# Table of minimum direct gaps for crystals that contain silicon

This log entry collects the minimum direct gaps of 9 crystals that contain silicon, calculated at the PBEsol+D3 level in SIESTA. The geometries used here come from an earlier relaxation with PBEsol. For reference, the mean atomic mass is read off the formula rather than calculated.

| crystal | structure | minimum direct gap (eV) | mean atomic mass (u) |
|---|---|---|---|
| SiO2 | P3_221 | 6.03 | 20 |
| SiO2 | P6_222 | 5.83 | 20 |
| SiGe5N8 | R-3m | 2.07 | 36 |
| Si2CO6 | C222 | 6.08 | 18 |
| Si3As4 | P31c | 0.26 | 55 |
| MgZnSi2N4 | P2_1 | 4.13 | 25 |
| Lu2Si2O7 | C2/m | 4.65 | 47 |
| Si3P4 | P31c | 0.71 | 30 |
| Si3N4 | P31c | 4.54 | 20 |

- Of all entries, Si2CO6 comes out with the largest minimum direct gap (6.08 eV) and Si3As4 with the smallest minimum direct gap (0.26 eV).
- Set side by side, minimum direct gap and mean atomic mass mostly run against each other, a larger minimum direct gap going with a lower mean atomic mass.
- An exception is Lu2Si2O7 against MgZnSi2N4. Its minimum direct gap is larger (4.65 eV against 4.13 eV), yet its mean atomic mass is higher (47 u against 25 u).
- Those that contain oxygen, 4 in number, average a minimum direct gap of 5.65 eV. For the other crystals the mean is 2.34 eV.